The table lists minimum direct gap and electron affinity for 12 films that contain sulfur, calculated with HSE03 in VASP. The crystal structures come from an earlier relaxation with PBEsol.

```json
[
  {"crystal": "Cd2TeS(11-20)", "crystal structure": "–", "film": "8 Å, Te at the surface", "minimum direct gap (eV)": 2.58, "electron affinity (eV)": 3.5},
  {"crystal": "Na2SO4(010)", "crystal structure": "Fddd", "film": "12.2 Å", "minimum direct gap (eV)": 5.81, "electron affinity (eV)": 1.7},
  {"crystal": "Be3CdSeS3(11-20)", "crystal structure": "R3m", "film": "7.2 Å", "minimum direct gap (eV)": 3.10, "electron affinity (eV)": 3.1},
  {"crystal": "CdS(11-20)", "crystal structure": "–", "film": "8 Å, S at the surface", "minimum direct gap (eV)": 2.72, "electron affinity (eV)": 3.9},
  {"crystal": "Zn2TeS(11-20)", "crystal structure": "P3m1", "film": "6.1 Å", "minimum direct gap (eV)": 2.96, "electron affinity (eV)": 3.2},
  {"crystal": "LiScS2(11-20)", "crystal structure": "P-6m2", "film": "17.4 Å", "minimum direct gap (eV)": 2.05, "electron affinity (eV)": 3.4},
  {"crystal": "CdPbSeS(11-20)", "crystal structure": "R3m", "film": "4.1 Å", "minimum direct gap (eV)": 2.81, "electron affinity (eV)": 3.0},
  {"crystal": "CaS(001)", "crystal structure": "rock salt", "film": "8.5 Å", "minimum direct gap (eV)": 3.33, "electron affinity (eV)": 2.0},
  {"crystal": "Pb2TeS(110)", "crystal structure": "P4/mmm", "film": "9.4 Å", "minimum direct gap (eV)": 0.51, "electron affinity (eV)": 3.9},
  {"crystal": "TiSnS4(110)", "crystal structure": "Imma", "film": "10.0 Å", "minimum direct gap (eV)": 1.49, "electron affinity (eV)": 5.2},
  {"crystal": "TiS2(110)", "crystal structure": "I-42d", "film": "7.6 Å", "minimum direct gap (eV)": 1.74, "electron affinity (eV)": 5.3},
  {"crystal": "Pb5TeSe2S2(11-20)", "crystal structure": "R-3m", "film": "4.3 Å", "minimum direct gap (eV)": 1.91, "electron affinity (eV)": 3.1}
]
```

The minimum direct gap ranges from 0.51 eV for Pb2TeS(110) to 5.81 eV for Na2SO4(010). Across the table, minimum direct gaps and electron affinities mostly move in opposite directions. Compare CdS(11-20) with Pb5TeSe2S2(11-20): the minimum direct gap of CdS(11-20) is larger at 2.72 eV (against 1.91 eV), but its electron affinity of 3.9 eV is larger than the 3.1 eV of Pb5TeSe2S2(11-20). Of the crystals listed, 3 contain lead. Their mean minimum direct gap is 1.74 eV, that of the others 2.86 eV.